A comparison of distance to the site's neighbours and change in volume per atom in point defects in crystals that contain tantalum

This section looks at 11 point defects in crystals that contain tantalum. For each of them, the distance to the site's neighbours and change in volume per atom were calculated with r2SCAN, using GPAW 26.7.0.

```
crystal     crystal structure    defect  mean distance to neighbours (Å)  change in volume (%)
TaSi3C4                  P3m1   12.5% N                           2.0378                 -1.12
Ta3AlC2              P6_3/mmc   5.56% W                           2.1981                 -0.33
TaNbS8                   P422  6.25% Se                           2.3083                  1.03
TaWMo2P4                 Pmm2     25% B                           2.3647                 -5.24
TaSi5C6                  P3m1   16.7% P                           2.4130                 14.00
TaSi2                  P6_222  16.7% Hf                           2.7296                  1.68
Ti2TaNbRu4             P4/mmm    25% Hf                           2.7504                  1.90
Ta2NbIr               Heusler  12.5% Pd                           2.8171                  0.23
Ta3Al5                 P4/mmm    20% Si                           2.8223                 -1.51
TiTaAl4                  Amm2    25% Zr                           2.8768                  1.80
TaInSe2                 P-6m2    25% Ga                           3.3009                 -0.69
```

- No clear tendency links the distance to the site's neighbours to the change in volume per atom in these results.
- If the table is split, the 3 crystals that contain carbon give a mean distance to the site's neighbours of 2.2163 Å, and the remaining crystals give 2.7463 Å.
- TaInSe2 with 25% Ga has the largest distance to the site's neighbours in the table (3.3009 Å), while the smallest distance to the site's neighbours belongs to TaSi3C4 with 12.5% N (2.0378 Å).